### Tabulated band gap and volume per atom of crystals that contain lead

For 10 crystals that contain lead, the band gap and volume per atom were calculated with r2SCAN in the unnamed code. The values are collected in the following table. The mean atomic mass requires no calculation, since it is determined by the formula alone.

| crystal | structure | band gap (eV) | mean atomic mass (u) | volume per atom (Å³) |
|---|---|---|---|---|
| PbTiO3 | cubic perovskite | 1.9 | 60.6 | 12.2 |
| PbO2 | fluorite | 0.0 | 79.7 | 12.5 |
| PbSbBrO2 | Cmcm | 2.4 | 88.2 | 20.2 |
| PbP2 | Pnnm | 0.0 | 89.7 | 25.6 |
| TlPbF3 | cubic perovskite | 1.9 | 93.7 | 21.8 |
| PbO | wurtzite | 2.0 | 111.6 | 21.4 |
| PbS | rock salt | 0.7 | 119.6 | 26.6 |
| Nb3Pb | Pm-3n | 0.0 | 121.5 | 19.2 |
| CsPbI2Br | P4/mmm | 1.8 | 134.8 | 48.0 |
| Pb2O | Pn-3m | 0.0 | 143.5 | 26.4 |

Of all entries, CsPbI2Br shows the largest volume per atom and PbTiO3 the smallest, with values of 48.0 Å³ and 12.2 Å³. In general, a higher mean atomic mass goes with a larger volume per atom, although the trend is not strict. The trend does not hold for Nb3Pb and PbP2. Although the mean atomic mass of Nb3Pb is higher, at 121.5 u compared with 89.7 u, its volume per atom is smaller: 19.2 Å³ against 25.6 Å³. The 5 crystals that contain oxygen have a mean volume per atom of 18.5 Å³, while the others average 28.2 Å³.